**Table of volume per atom and density for crystals that contain strontium**

Below are the volume per atom and density of 11 crystals that contain strontium. None of these numbers are measured. They come from PBEsol calculations done in VASP 6.6.1. The mean atomic mass is listed for reference. It is fixed by the formula rather than computed.

```
crystal        structure  volume per atom (Å³)  mean atomic mass (u)  density (g/cm³)
Sr4TaNbAl2O12     I4/mmm                  12.0                  43.5            6.032
BaSrTi2O6           P4mm                  12.3                  41.7            5.628
SrSn2PbO6          Fm-3m                  13.5                  62.8            7.738
SrHgO2              Pnma                  15.6                  80.1            8.521
SrSn2O3           P2_1/m                  17.1                  62.2            6.047
SrPd2AsP            Fmm2                  18.3                  81.3            7.384
Sr4Sb2O           I4/mmm                  29.8                  87.1            4.855
SrMg           CsCl type                  35.3                  56.0            2.635
Sr3PbTe4           Pm-3m                  35.6                 122.6            5.713
Sr3LaBi2            Immm                  36.7                 136.6            6.186
Ba2Sr2BiSb          Imm2                  40.0                 130.1            5.397
```

Looking at the volume per atom, the range runs from 12.0 Å³ for Sr4TaNbAl2O12 up to 40.0 Å³ for Ba2Sr2BiSb. If you compare mean atomic masses and volumes per atom, the crystals with the higher mean atomic masses mostly also have the larger volumes per atom. The trend does not hold everywhere. SrHgO2 has a higher mean atomic mass than SrMg (80.1 u vs. 56.0 u), and still its volume per atom (15.6 Å³) is smaller than that of SrMg (35.3 Å³).